Computed effective electron mass and minimum direct gap of crystals that contain oxygen

This table gives the effective electron mass and minimum direct gap of 15 crystals that contain oxygen. Every value was computed with r2SCAN+D3(BJ) using VASP 6.6.1. Before the calculations, each structure was relaxed with r2SCAN.

```
crystal       structure  electron mass (mₑ)  minimum direct gap (eV)
Zn3CdO4            Pmm2               0.131                      0.7
Zn3CdO4              Cm               0.143                      0.8
HgSiO3              R32               0.199                      1.0
ZnGa2In2CdO8         Pm               0.207                      1.5
RbZnCO3F          P-6m2               0.409                      1.7
SiGeSn2O8          Pmmm               0.253                      1.8
MgZn4O5            R-3m               0.248                      2.0
MgZnGa2In2O8         Pm               0.247                      2.2
RbCdCO3F          P-6m2               0.425                      2.4
Mg2GeSnO6            Cc               0.386                      2.9
MgAlInO4           Imma               0.324                      3.4
Si2GeSnO8            P3               0.594                      3.7
RbCaCO3F          P-6m2               0.567                      5.0
CaCO3              Pnma               1.310                      5.4
LuBO3              R-3c               0.470                      6.1
```

Values of effective electron mass range from 0.131 mₑ for Zn3CdO4 (Pmm2) up to 1.310 mₑ for CaCO3. Crystals with a larger minimum direct gap mostly have a larger effective electron mass as well, though not without exceptions.

For MgZnGa2In2O8 (minimum direct gap 2.2 eV, effective electron mass 0.247 mₑ) and RbZnCO3F (minimum direct gap 1.7 eV, effective electron mass 0.409 mₑ), the tendency fails: the larger minimum direct gap belongs to MgZnGa2In2O8, yet its effective electron mass is smaller. Also against the trend: MgAlInO4 has a larger minimum direct gap than RbCdCO3F (3.4 eV vs. 2.4 eV) but a smaller effective electron mass (0.324 mₑ vs. 0.425 mₑ). The 4 crystals that contain carbon have a mean effective electron mass of 0.678 mₑ, the others one of 0.291 mₑ. Calculations like these say nothing about whether all the crystals can be made. Some of them exist only on paper.